Below are 18 crystals that contain oxygen with their shear modulus, maximum zone-centre phonon frequency without LO shift and Poisson's ratio, each calculated with MACE-MPA-0 using MACE.

```
crystal             shear modulus (GPa)  max. phonon at Γ, no LO shift (cm⁻¹)  Poisson's ratio
KScTi2O6 (Fm-3m)                  98.96                                 886.1            0.270
RbScSiO4 (P6_3)                   22.88                                1009.9            0.250
MgZn2CuO4 (Pm)                    32.28                                 508.4            0.379
ZrHfO4 (R-3m)                     93.07                                 574.3            0.328
Ca2GaOsO6 (Fm-3m)                 61.41                                 836.9            0.334
Mg2ZnHgO4 (P4mm)                  38.75                                 523.5            0.350
Ba2HfRuO6 (Fm-3m)                 84.91                                 728.7            0.282
TiAl3O6 (R3)                     110.84                                 687.8            0.280
BaZr2PbO6 (Cmcm)                  70.56                                 734.0            0.229
WSi3O8 (C2)                       14.02                                1113.5            0.128
AlInSn2O6 (R3)                    47.13                                 586.6            0.348
Rb2K2Br2O (I4/mmm)                 7.56                                 275.6            0.279
Mg3Zn2CuO6 (Cm)                   36.70                                 548.7            0.362
TaNbAg2O6 (P4/m)                  78.79                                 828.0            0.288
BaMg2Hg3O6 (C2/m)                 25.10                                 653.3            0.336
VInCd2O6 (C2/m)                   64.06                                 715.7            0.324
ScFeAu2O4 (P-3m1)                 41.49                                 616.8            0.356
RhBiSO2 (P4mm)                    20.97                                 418.0            0.400
```

The table shows a tendency for the maximum zone-centre phonon frequency without LO shift to be lower when the Poisson's ratio is higher. Against the trend, the maximum zone-centre phonon frequency without LO shift of BaMg2Hg3O6 is higher than that of Rb2K2Br2O, 653.3 cm⁻¹ against 275.6 cm⁻¹, although its Poisson's ratio is higher, 0.336 against 0.279. Of all entries, WSi3O8 has the highest maximum zone-centre phonon frequency without LO shift (1113.5 cm⁻¹) and Rb2K2Br2O the lowest maximum zone-centre phonon frequency without LO shift (275.6 cm⁻¹).